Here we give the elastic constant C12, Poisson's ratio, elastic constant C11 and Young's modulus of 8 crystals of space group P-4m2. The values come from RPBE calculations in SIESTA.

| crystal | C12 (GPa) | Poisson's ratio | C11 (GPa) | Young's modulus (GPa) |
|---|---|---|---|---|
| SiGe2Sn | 17.95 | 0.209 | 104 | 90.0 |
| Al2SbAs | 18.48 | 0.242 | 105 | 83.0 |
| Zn2SeS | 29.54 | 0.319 | 101 | 63.9 |
| Ge2SnPb | 15.16 | 0.251 | 67 | 54.0 |
| Mg2SeS | 23.98 | 0.318 | 80 | 51.7 |
| Hg4TeS3 | 33.32 | 0.365 | 85 | 44.4 |
| Cd2SeS | 28.54 | 0.352 | 78 | 43.9 |
| NbGe2Sn | 47.33 | 0.441 | 59 | 18.0 |

The table shows a trend. When the Young's modulus is higher, the Poisson's ratio is mostly lower. Ge2SnPb and Zn2SeS are a counterexample. With 63.9 GPa against 54.0 GPa, Zn2SeS has the higher Young's modulus. But its Poisson's ratio is higher: 0.319, against 0.251 for Ge2SnPb. The Poisson's ratio ranges from 0.209 for SiGe2Sn to 0.441 for NbGe2Sn.